Crystals of two elements and their density and mean nearest-neighbour distance

The table holds 6 crystals of two elements. It lists their density and mean nearest-neighbour distance. VASP was used to compute these with optPBE-vdW.

```
crystal  structure  density (g/cm³)  mean nearest-neighbour distance (Å)
GeI3           R-3              4.2                                2.550
TiN      rock salt              5.3                                2.130
ZrTi       WC type              5.6                                3.039
PdSe2       P2_1/c              6.3                                2.461
NiGe        P6/mmm              7.5                                2.473
Cu2Ag       I4/mmm              9.2                                2.618
```

Cu2Ag has the highest density in the table, at 9.2 g/cm³. GeI3 has the lowest, at 4.2 g/cm³. Knowing the density does not help to predict the mean nearest-neighbour distance for these crystals.